### Change in volume per atom and substitution energy of zinc-doped crystals

Here are change in volume per atom and substitution energy for 7 zinc-doped crystals. Every value was calculated with r2SCAN, using VASP.

| crystal | crystal structure | defect | change in volume (%) | substitution energy (eV) |
|---|---|---|---|---|
| Li4Mg3Cd | R-3m | Zn-doped, cell of 32 atoms | -2.23 | -0.1 |
| MgMn | CsCl type | Zn-doped, cell of 32 atoms | 0.24 | -0.1 |
| CaAl2 | cubic Laves | Zn-doped, cell of 24 atoms | -0.51 | 0.2 |
| Al5Co2 | P6_3/mmc | Zn-doped, cell of 28 atoms | -0.21 | 0.6 |
| CaCuP | P6_3/mmc | Zn-doped, cell of 24 atoms | 1.10 | 0.7 |
| LiInO2 | I4_1/amd | Zn-doped, cell of 32 atoms | 1.63 | 2.9 |
| K2NaAlF6 | Fm-3m | Zn-doped, cell of 40 atoms | 2.25 | 4.8 |

Mostly, the crystals with a larger change in volume per atom also show a higher substitution energy. Not every crystal follows the trend. For Zn-doped MgMn the change in volume per atom is 0.24 %, larger than the -0.51 % of Zn-doped CaAl2, and still its substitution energy (-0.1 eV) is lower than that of Zn-doped CaAl2 (0.2 eV). Zn-doped K2NaAlF6 has the largest change in volume per atom here (2.25 %), and Zn-doped Li4Mg3Cd the smallest (-2.23 %).